## Crystals that contain scandium compared by bulk modulus and density

The table lists the bulk modulus and density of 14 crystals that contain scandium, which we calculate with MACE-MPA-0 in MACE 0.3.16. Unlike the other columns, the mean atomic mass comes directly from the formula rather than from the calculations.

\begin{tabular}{lrrrr}
\hline
crystal & structure & bulk modulus (GPa) & mean atomic mass (u) & density (g/cm³) \\
\hline
LaSc3B & Pm-3m & 54.15 & 56.9 & 4.18 \\
Y2ScSb3 & Immm & 59.93 & 98.0 & 5.70 \\
Sc6VTe2 & P-62m & 61.16 & 64.0 & 4.73 \\
Sc5CoSb3 & P6\_3/mcm & 68.10 & 72.1 & 5.62 \\
ScPdSn & half-Heusler & 77.24 & 90.0 & 6.69 \\
Sc2PdPtSb2 & P-4m2 & 104.03 & 105.8 & 8.15 \\
LuScAs2O8 & I-4m2 & 141.88 & 41.5 & 5.49 \\
Sc2AlGaCd2O8 & Pm & 143.65 & 38.5 & 5.14 \\
ScAlCu2O4 & C2/m & 149.27 & 32.9 & 4.67 \\
Lu2ScTaO7 & Ama2 & 149.49 & 62.5 & 8.34 \\
Sc5Al2N7 & I-4m2 & 152.89 & 26.9 & 3.34 \\
Y2ScGaO6 & R3 & 155.42 & 38.8 & 4.98 \\
LaYSc2O6 & Fm-3m & 163.57 & 41.4 & 5.19 \\
Sc3InO6 & R-3 & 164.18 & 34.6 & 4.66 \\
\hline
\end{tabular}

- The bulk modulus ranges from 54.15 GPa for LaSc3B to 164.18 GPa for Sc3InO6.
- A higher bulk modulus largely goes together with a lower mean atomic mass, though not for every pair of crystals.
- Sc2PdPtSb2 departs from this trend: its bulk modulus is higher than that of LaSc3B (104.03 GPa against 54.15 GPa), yet its mean atomic mass is higher (105.8 u against 56.9 u).
- For the 7 crystals that contain oxygen, we find a mean bulk modulus of 152.49 GPa. The remaining crystals average 82.50 GPa.

Whether each of these crystals can actually be made lies outside what these calculations show, and some exist only on paper.